## Calculated Young's modulus, Debye temperature and mean nearest-neighbour distance of crystals that contain mercury

This section collects Young's modulus, Debye temperature and mean nearest-neighbour distance for 13 crystals that contain mercury. All values are my own PET-MAD-S 1.6 results from UPET 0.3.1. Calculations of this kind do not show whether all of these crystals can be made, and some of them exist only on paper.

| crystal | Young's modulus (GPa) | elastic Debye temperature (K) | mean nearest-neighbour distance (Å) |
|---|---|---|---|
| Cu2HgSiS4 (I-42m) | 75 | 289.3 | 2.241 |
| Zn2CdHgS4 (Cm) | 56 | 235.2 | 2.386 |
| Zn2CdHg2S5 (Imm2) | 54 | 218.5 | 2.416 |
| Cd2HgS3 (P3m1) | 37 | 176.2 | 2.550 |
| MgHg7Se2S6 (P3m1) | 38 | 157.8 | 2.563 |
| Hg5SeS4 (R3m) | 35 | 145.0 | 2.581 |
| CdHgSeS (P222) | 38 | 163.9 | 2.591 |
| Hg4Te3S (P-4m2) | 31 | 127.8 | 2.756 |
| Cd2Hg3Te4Se (C2) | 34 | 139.1 | 2.761 |
| Cd4HgTe5 (R3m) | 24 | 123.6 | 2.838 |
| HgGeTe2 (R-3m) | 42 | 154.0 | 2.996 |
| LaZnHg2 (Heusler) | 14 | 78.3 | 3.124 |
| YHg (CsCl type) | 68 | 188.3 | 3.218 |

The Debye temperature ranges from 78.3 K for LaZnHg2 to 289.3 K for Cu2HgSiS4. On the whole, the Debye temperature rises with the Young's modulus, though not for every pair. HgGeTe2 and Cd2HgS3 go against this: HgGeTe2 has the higher Young's modulus of the two (42 GPa against 37 GPa), yet its Debye temperature is lower (154.0 K against 176.2 K). Mean Debye temperature: 189.2 K for the 8 crystals that contain sulfur, 136.7 K for the rest.